**Maximum shift of a host atom, outward shift of the neighbours and defect formation energy of point defects in crystals that contain tungsten**

The table below covers 12 point defects in crystals that contain tungsten. The maximum shift of a host atom, outward shift of the neighbours and defect formation energy in it were calculated with PBEsol, using VASP.

| crystal | crystal structure | defect | max. shift of a host atom (Å) | mean outward shift of neighbours (Å) | defect formation energy (eV) |
|---|---|---|---|---|---|
| WSiC2 | P6_3mc | Si-on-C antisite (next to 1 Si and 3 W), cell of 32 atoms | 0.7 | 0.36 | 0.949 |
| IrRuW2O8 | Cmm2 | O vacancy (site 1 of 4), cell of 23 atoms | 0.5 | -0.27 | 3.686 |
| Al12W | Im-3 | Al vacancy, cell of 25 atoms | 0.2 | -0.03 | 1.817 |
| NbIr2WO8 | Cmmm | O vacancy (next to 2 Ir and 1 Nb), cell of 23 atoms | 0.2 | -0.12 | 3.738 |
| W2MoSi5Ge | I4mm | Si vacancy (site 2 of 5), cell of 35 atoms | 0.1 | -0.03 | 2.203 |
| ZrWC2 | R-3m | C vacancy, cell of 27 atoms | 0.1 | 0.10 | 0.272 |
| W4MoN5 | P-6m2 | N vacancy (site 2 of 3), cell of 39 atoms | 0.1 | -0.03 | 0.339 |
| TaWN2 | P-6m2 | W vacancy, −1.2% biaxial strain in the (0001) plane, cell of 35 atoms | 0.1 | 0.05 | -1.777 |
| NiW | P4/mmm | Ni vacancy, cell of 31 atoms | 0.1 | -0.01 | 2.549 |
| W3MoSi8 | P2/m | W vacancy (site 1 of 2), cell of 23 atoms | 0.1 | -0.06 | 3.333 |
| ZrAlWC | P-6m2 | C vacancy, cell of 31 atoms | 0.1 | 0.02 | 2.175 |
| Ag3Ir3W4Mo2 | Pm | Ag-on-Ir antisite (next to 2 Ag, 2 Ir, 4 Mo and 4 W), cell of 24 atoms | 0.1 | 0.03 | 1.894 |

There's a tendency here in the other direction. Where the outward shift of the neighbours is larger, the defect formation energy is usually lower. If you compare the C vacancy in ZrAlWC with the N vacancy in W4MoN5, it goes against the trend. The C vacancy in ZrAlWC has the larger outward shift of the neighbours (0.02 Å against -0.03 Å), and still its defect formation energy (2.175 eV) is higher than that of the N vacancy in W4MoN5 (0.339 eV).

We can write down one more exception with the Si-on-C antisite in WSiC2 and the W vacancy in TaWN2. The outward shift of the neighbours is larger for the Si-on-C antisite in WSiC2, 0.36 Å compared with 0.05 Å for the W vacancy in TaWN2. For defect formation energy, though, the value of the Si-on-C antisite in WSiC2, 0.949 eV, is higher than the value of the W vacancy in TaWN2, -1.777 eV. Take the 3 crystals that contain carbon. Their mean outward shift of the neighbours is 0.16 Å. For the remaining crystals it's -0.05 Å. The outward shift of the neighbours spans from -0.27 Å for the O vacancy in IrRuW2O8 up to 0.36 Å for the Si-on-C antisite in WSiC2. The energies below are for neutral defects, with atoms exchanged with the pure elements.